The table below gives the volume per atom and minimum optical phonon frequency of 15 crystals that contain indium. I calculated all values with r2SCAN in the unnamed plane-wave code.

\begin{tabular}{lrrr}
\hline
crystal & structure & volume per atom (Å³) & min. optical phonon at Γ (cm⁻¹) \\
\hline
LiLaIn6 & P4/mmm & 24.98 & 49.94 \\
GaInO3 & R3c & 10.99 & 139.15 \\
AlIn3As4 & P-43m & 26.93 & 54.26 \\
In4Se3S & Pm-3m & 24.58 & 22.26 \\
Ga3InAs2N2 & P3m1 & 17.75 & 34.76 \\
Al5InAs6 & C222 & 23.70 & 73.08 \\
AlIn3P4 & P-43m & 24.31 & 70.09 \\
InMoO4 & Cmmm & 12.03 & -56.93 \\
In2CS & R3m & 20.95 & 68.57 \\
Al3Ga2InAs6 & Pm & 23.70 & 50.18 \\
GaInAu2S4 & I-4 & 22.62 & -44.12 \\
In5CuSe8 & F-43m & 25.53 & 39.43 \\
InBi2N3 & P-3m1 & 15.41 & -152.19 \\
InI & Cmcm & 37.84 & 17.93 \\
GaIn2P3 & Imm2 & 23.80 & 70.38 \\
\hline
\end{tabular}

Sorting the crystals by minimum optical phonon frequency does not bring their volumes per atom into any recognizable pattern. GaInO3 has the highest minimum optical phonon frequency in the table, at 139.15 cm⁻¹, while InBi2N3 has the lowest, at -152.19 cm⁻¹.

Where the table gives a phonon frequency with a minus sign, the frequency is in fact imaginary. Such a mode means that the crystal is not stable in the form I computed.